Computed density of states near the Fermi level and volume per atom for crystals that contain lanthanum

Listed below are 11 crystals that contain lanthanum together with their density of states near the Fermi level and volume per atom, as calculated with PBEsol using VASP. The mean atomic mass requires no calculation, since it is determined by the formula alone.

```
crystal     structure  DOS within 0.2 eV of the Fermi level (states/eV per atom)  volume per atom (Å³)  mean atomic mass (u)
La3Hg          I4/mmm                                                       1.26                29.493                   154
La2CoP2Se       P-6m2                                                       0.97                29.591                    80
La2Ni2I         P-6m2                                                       0.92                24.838                   104
La2Cu2I         P-6m2                                                       0.80                26.105                   106
La3AlP          Pm-3m                                                       0.66                33.395                    95
La2Al3In         Pmm2                                                       0.53                24.299                    79
La2Ag3Pt3        Amm2                                                       0.49                20.475                   148
La2VPtO6       P4/mmm                                                       0.47                12.361                    62
CaLaSn6        P4/mmm                                                       0.47                26.116                   111
LaYTi2O6        Fm-3m                                                       0.39                11.642                    42
RbLaTiNbO6      F-43m                                                       0.21                12.500                    46
```

Among these crystals, La3AlP has the largest volume per atom, at 33.395 Å³, and LaYTi2O6 the smallest, at 11.642 Å³. The density of states near the Fermi level and the volume per atom tend to rise together: where the density of states near the Fermi level is higher, the volume per atom is mostly larger too. La2Al3In and CaLaSn6 run against this tendency. La2Al3In has the higher density of states near the Fermi level of the two (0.53 states/eV per atom and 0.47 states/eV per atom), while its volume per atom is smaller (24.299 Å³ and 26.116 Å³). Averaged over the 3 crystals that contain oxygen, the volume per atom is 12.168 Å³. For the remaining crystals the mean is 26.789 Å³.